Here you will find calculated values of the mean nearest-neighbour distance and density of states near the Fermi level for 10 crystals that contain zirconium. The calculations were done with PBEsol in GPAW. The mean atomic mass depends only on the formula and is listed for reference, not as a calculated result.

```
crystal             mean nearest-neighbour distance (Å)  mean atomic mass (u)  DOS within 0.2 eV of the Fermi level (states/eV per atom)
Zr2Hf3C5 (Immm)                                   2.313                 77.80                                                      0.143
ZrMnC (I-4m2)                                     2.055                 52.72                                                      0.823
ZrHf2C3 (P-3m1)                                   2.314                 80.71                                                      0.145
ZrPtSi4 (Amm2)                                    2.620                 66.44                                                      0.470
BaZrNbSnO6 (F-43m)                                2.193                 53.62                                                      0.346
ZrMoS5 (I4mm)                                     2.276                 49.64                                                      0.522
ZrHf2SiC2 (P3m1)                                  2.355                 83.39                                                      0.262
ZrTaSi2 (Pmmn)                                    2.621                 82.09                                                      0.426
Zr3HfSi4 (Pm)                                     2.585                 70.56                                                      0.246
Zr4AlSn (P-6m2)                                   2.867                 85.10                                                      0.805
```

In most cases, a crystal whose mean nearest-neighbour distance is larger also has a mean atomic mass that is higher, although there are exceptions. ZrPtSi4 and ZrHf2C3 go against this tendency. The mean nearest-neighbour distance of ZrPtSi4 (2.620 Å) is larger than that of ZrHf2C3 (2.314 Å), yet its mean atomic mass (66.44 u) is lower than the mean atomic mass of ZrHf2C3 (80.71 u).